For 21 crystals of two elements, the volume per atom, maximum zone-centre phonon frequency without LO shift and Young's modulus were calculated with rigid-ion Morse using LAMMPS and are given below.

```
crystal	volume per atom (Å³)	max. phonon at Γ, no LO shift (cm⁻¹)	Young's modulus (GPa)
GeO2 (P4_2/mnm)	9.404	974.6	412.40
ZrO2 (fluorite)	11.008	714.0	412.13
SiO2 (P4_2/mnm)	8.353	1038.0	373.03
GeO2 (Pbcn)	9.349	938.3	359.16
Al2O3 (R-3c)	8.337	925.8	347.60
TiO2 (Pbcn)	10.412	853.4	286.97
SnO2 (Pbcn)	11.849	823.9	281.68
TiO2 (Pbca)	10.811	863.0	280.71
SnO2 (fluorite)	10.872	660.2	261.13
MgO (rock salt)	9.530	368.3	252.54
Al2O3 (R3m)	8.787	882.7	250.95
SnO2 (I4_1/amd)	13.226	772.5	177.53
CaO (rock salt)	13.608	390.8	167.16
ZnO (wurtzite)	11.629	658.3	108.16
ZnO (zinc blende)	11.656	472.2	105.18
SiO2 (P3_121)	12.676	1052.1	90.16
SiO2 (P3_221)	12.676	1052.2	90.08
ZnO (P4_2/mnm)	12.146	722.5	81.45
BaO (rock salt)	20.810	272.6	74.94
TiO2 (P3_221)	19.189	951.5	50.19
TiO2 (P3_121)	19.191	951.7	49.97
```

In general, the Young's modulus is lower where the volume per atom is larger. The tendency fails for ZrO2 and Al2O3 (R3m). Although ZrO2 has the larger volume per atom, 11.008 Å³ against 8.787 Å³, its Young's modulus of 412.13 GPa is higher than the 250.95 GPa of Al2O3 (R3m).

The same holds for GeO2 (P4_2/mnm) relative to Al2O3 (R-3c): the volume per atom is larger for GeO2 (P4_2/mnm) (9.404 Å³ vs. 8.337 Å³), whereas the Young's modulus is higher (412.40 GPa vs. 347.60 GPa). For GeO2 (P4_2/mnm) and MgO, the volume per atom is 9.404 Å³ and 9.530 Å³, nearly the same, whereas the Young's modulus is 412.40 GPa and 252.54 GPa. A mean Young's modulus of 98.26 GPa is found for the 3 crystals that contain zinc, against 234.35 GPa for the remaining ones.